# Results: band gap, linear thermal expansion coefficient at 300 K, density and volume per atom of crystals that contain aluminium

The values of band gap, linear thermal expansion coefficient at 300 K, density and volume per atom shown here for 7 crystals that contain aluminium come from PBE calculations carried out in VASP.

| crystal | band gap (eV) | linear thermal expansion at 300 K (×10⁻⁶/K) | density (g/cm³) | volume per atom (Å³) |
|---|---|---|---|---|
| LiScAl6 (Fm-3m) | 0.000 | 16 | 2.62 | 16.9 |
| Al3BN4 (P-43m) | 3.361 | 4 | 3.27 | 9.4 |
| AlSb (zinc blende) | 1.220 | 5 | 4.08 | 30.3 |
| ScAl3 (Cu3Au type) | 0.000 | 13 | 3.02 | 17.3 |
| Al2RhIr (P4/mmm) | 0.000 | 9 | 10.64 | 13.6 |
| Al2Au (antifluorite) | 0.000 | 11 | 7.50 | 18.5 |
| AlB2P3 (Imm2) | 0.480 | 4 | 2.72 | 14.4 |

The linear thermal expansion coefficient at 300 K and the band gap run roughly against each other in this table, in that a larger linear thermal expansion coefficient at 300 K usually comes with a smaller band gap. Comparing AlSb and AlB2P3 shows an exception. The linear thermal expansion coefficient at 300 K is larger for AlSb (5 ×10⁻⁶/K) than for AlB2P3 (4 ×10⁻⁶/K). The band gap, however, is larger for AlSb (1.220 eV) than for AlB2P3 (0.480 eV).